### Formation energy and band gap in a set of crystals that contain lithium

For 10 crystals that contain lithium, I calculated formation energy and band gap with LDA in VASP, and the table collects them. Unlike the other columns, the mean atomic mass follows from the formula alone.

```
crystal,structure,formation energy (eV/atom),mean atomic mass (u),band gap (eV)
SrLi4P2,R-3m,-0.902,25.3,0.82
Rb2LiBiCl6,P4/mmm,-1.674,60.0,1.34
Li2TaVO6,C2/m,-2.762,34.2,1.63
LiLaNb2O7,I-4m2,-3.208,40.3,1.55
NaLiZn3Te4,F-43m,-0.498,81.8,1.17
Na2Li2Ta3NbO12,R3,-2.985,44.4,3.27
LiGa2As2,Cmmm,-0.025,59.2,0.00
Li2NbOsO6,R3,-2.271,39.3,0.00
Li2PCl5,I4/m,-1.225,27.8,0.49
LiAgH2,I4_1/amd,-0.190,29.2,0.00
```

By and large, the formation energy is lower for crystals whose band gap is larger. NaLiZn3Te4 goes against this: its band gap is larger than that of Li2NbOsO6 (1.17 eV against 0.00 eV), yet its formation energy is higher, -0.498 eV/atom against -2.271 eV/atom. If you take the 4 crystals that contain oxygen, their band gap averages 1.61 eV, while the rest come to 0.64 eV.

Keep in mind that some of these crystals exist only on paper, and calculations of this kind cannot tell whether each one can be made.